Below you'll find the formation energy, mean nearest-neighbour distance and density of 11 crystals that contain germanium. Everything was calculated in MACE 0.3.16 at the MACE-MPA-0 level. The mean atomic mass is fixed by the formula alone and isn't an output of the calculations.

```
crystal,structure,formation energy (eV/atom),mean nearest-neighbour distance (Å),mean atomic mass (u),density (g/cm³)
Si2Ge3C,P3m1,0.348,2.19,47.7,4.3
Pd8SiGe3,Pmm2,-0.448,2.51,91.4,10.0
GeSn,Pmma,0.069,2.61,95.7,5.4
Cd4SiGeSn2O12,R-3,-1.640,1.97,49.0,7.2
Sr3HfGeO7,I4mm,-2.941,2.12,52.2,6.2
SiGeSnPbO8,P2,-1.706,1.91,46.2,7.0
VW2Ge6,C2/m,-0.050,2.68,94.9,10.3
Ni2Ge,P-62m,-0.303,2.41,63.3,8.8
PtIrGe2,Pmn2_1,-0.423,2.50,133.1,13.6
NaGaSiGeO6,C2,-2.260,1.78,28.9,4.2
TiVSi3Ge,C2,-0.417,2.53,42.6,5.1
```

Of all the crystals listed, PtIrGe2 comes out with the highest density, 13.6 g/cm³, while NaGaSiGeO6 has the lowest, 4.2 g/cm³. There's a general trend here: the higher the density, the higher the mean atomic mass, more or less. It doesn't hold for Cd4SiGeSn2O12 compared with GeSn. Its density is higher (7.2 g/cm³ against 5.4 g/cm³), yet its mean atomic mass, at 49.0 u, is lower than that of GeSn, at 95.7 u. So GeSn has the heavier atoms and still the lower density. The reason is space: its atoms take up 29.3 Å³ each, against 11.3 Å³ for Cd4SiGeSn2O12. Take the 6 crystals that contain silicon: mean density 6.3 g/cm³. The others: mean density 8.9 g/cm³.